### Debye temperature, band gap and longitudinal speed of sound for a set of crystals of space group Fm-3m

We report calculated Debye temperature, band gap and longitudinal speed of sound for 8 crystals of space group Fm-3m. Calculations used PBEsol in Quantum ESPRESSO. Such calculations give no indication of whether every crystal here can be made. Some are hypothetical.

| crystal | elastic Debye temperature (K) | band gap (eV) | longitudinal speed of sound (km/s) |
|---|---|---|---|
| VCr3 | 561.25 | 0.0 | 7.4 |
| CrW3 | 394.58 | 0.0 | 5.4 |
| Ca6SiGeO2 | 504.51 | 0.0 | 6.7 |
| Ti6AlInC2 | 610.41 | 0.0 | 7.6 |
| Ca6Sb2AsN | 337.00 | 0.5 | 5.1 |
| Ca2OsH6 | 449.98 | 2.6 | 4.9 |
| Sr2TiSnO6 | 591.82 | 3.2 | 7.3 |
| Cs2NaYF6 | 262.27 | 7.1 | 3.7 |

The highest longitudinal speed of sound is found for Ti6AlInC2, the lowest longitudinal speed of sound for Cs2NaYF6. The data show a general trend of Debye temperature rising with longitudinal speed of sound. VCr3 deviates from this trend: its longitudinal speed of sound (7.4 km/s) exceeds that of Sr2TiSnO6 (7.3 km/s), yet its Debye temperature (561.25 K) is lower than that of Sr2TiSnO6 (591.82 K).